Shear modulus, elastic constant C44 and elastic constant C11: crystals that contain gallium

We calculated the shear modulus, elastic constant C44 and elastic constant C11 of 8 crystals that contain gallium with PBEsol+D3(BJ), using GPAW 26.7.0. The table collects the results.

```
crystal	shear modulus (GPa)	C44 (GPa)	C11 (GPa)
GaInSe2 (P4/mmm)	24	16.76	98.43
GaBP2 (P3m1)	79	62.25	215.52
GaAs (wurtzite)	42	33.47	138.33
GaBi (zinc blende)	22	28.61	66.83
GaSb (zinc blende)	32	41.01	87.25
GaAl3N4 (P-43m)	112	168.65	289.30
GaBP2 (R3m)	78	69.86	211.07
GaN (zinc blende)	99	144.64	281.32
```

The elastic constant C44 ranges from 16.76 GPa for GaInSe2 up to 168.65 GPa for GaAl3N4. Crystals with a higher elastic constant C44 mostly have a higher shear modulus too. Compare GaBi and GaInSe2. The elastic constant C44 of GaBi is higher, 28.61 GPa against 16.76 GPa, but its shear modulus is lower: 22 GPa against 24 GPa.